# Computed Sommerfeld coefficient and maximum lasting d-shell moment of selected crystals of two elements

The calculations used PBEsol+DMFT as implemented in w2dynamics. They were carried out for 17 crystals of two elements. The table gives the resulting Sommerfeld coefficient and maximum lasting d-shell moment. The geometries come from a prior relaxation with PBEsol. DMFT describes the paramagnet at 600 K. The column of mean atomic mass was not calculated. It is derived from each formula.

```
crystal     structure  Sommerfeld coefficient γ (mJ/(K²·mol of atoms))  mean atomic mass (u)  max. lasting moment of a d shell (μB)
Co3Ni5           P2/m                                             20.5                  58.8                                  1.089
FeGe           P6/mmm                                             20.1                  64.2                                  1.029
Mn3Ge        P6_3/mmc                                             19.4                  59.4                                  1.563
Fe5B2            C2/c                                             10.0                  43.0                                  1.180
Fe3N            P-6m2                                              7.7                  45.4                                  1.386
NiPt           P4/mmm                                              7.1                 126.9                                  0.313
VCo2             Immm                                              5.7                  56.3                                  0.350
Cr3Pt           Pm-3n                                              5.7                  87.8                                  0.552
AgRu             R-3m                                              4.3                 104.5                                  0.439
RuMo             Pmma                                              3.3                  98.5                                  0.125
ZrTi          WC type                                              2.8                  69.5                                  0.127
Ni2Si    antifluorite                                              2.2                  48.5                                  0.070
CrB          I4_1/amd                                              1.5                  31.4                                  0.160
Mo3Ge           Pm-3n                                              1.3                  90.1                                  0.064
TiSi2            Fddd                                              1.0                  34.7                                  0.070
Al2Ni            Immm                                              0.7                  37.6                                  0.011
Nb2S5            C2/m                                              0.1                  49.4                                  0.073
```

Sorted by Sommerfeld coefficient, the table starts with Nb2S5 at 0.1 mJ/(K²·mol of atoms). It ends with Co3Ni5 at 20.5 mJ/(K²·mol of atoms). Where the Sommerfeld coefficient is larger, the maximum lasting d-shell moment is mostly larger too. FeGe and Fe3N go against this tendency. FeGe has the larger Sommerfeld coefficient, 20.1 mJ/(K²·mol of atoms) against 7.7 mJ/(K²·mol of atoms). Yet its maximum lasting d-shell moment is smaller, 1.029 μB against 1.386 μB. A further exception involves Mo3Ge and Nb2S5. The Sommerfeld coefficient is 1.3 mJ/(K²·mol of atoms) for Mo3Ge and 0.1 mJ/(K²·mol of atoms) for Nb2S5. So Mo3Ge has the larger Sommerfeld coefficient. Its maximum lasting d-shell moment of 0.064 μB is nevertheless smaller than the 0.073 μB of Nb2S5. The mean Sommerfeld coefficient is 13.6 mJ/(K²·mol of atoms) for the 3 crystals that contain germanium. For the rest it is 5.2 mJ/(K²·mol of atoms).